Crystals of three elements: bulk modulus, Young's modulus and maximum zone-centre phonon frequency without LO shift

Calculated values of the bulk modulus, Young's modulus and maximum zone-centre phonon frequency without LO shift for 10 crystals of three elements are collected in the table. The calculations used PET-OMat-S in UPET.

| crystal | structure | bulk modulus (GPa) | Young's modulus (GPa) | max. phonon at Γ, no LO shift (cm⁻¹) |
|---|---|---|---|---|
| Ta2CrN3 | P-6 | 275 | 307 | 653 |
| NiPtW2 | Pmm2 | 266 | 262 | 200 |
| GaAlN2 | R3m | 180 | 284 | 693 |
| TaFeSb | half-Heusler | 175 | 209 | 261 |
| CoNiPd2 | P2/m | 165 | 193 | 259 |
| CuPdO2 | R-3m | 152 | 109 | 578 |
| CoCu3Ag | I4mm | 135 | 121 | 246 |
| Al6Co2Ni | P-3m1 | 112 | 114 | 311 |
| AlCuAg | I4mm | 107 | 80 | 241 |
| MgCu5S6 | Cm | 75 | 39 | 349 |

On the whole, the Young's modulus is higher where the bulk modulus is higher. The tendency does not hold for NiPtW2 and GaAlN2: NiPtW2 has the higher bulk modulus, 266 GPa against 180 GPa, but a lower Young's modulus, 262 GPa against 284 GPa. Grouping the crystals helps here: the 4 that contain copper have a mean Young's modulus of 87 GPa, the rest a mean of 228 GPa.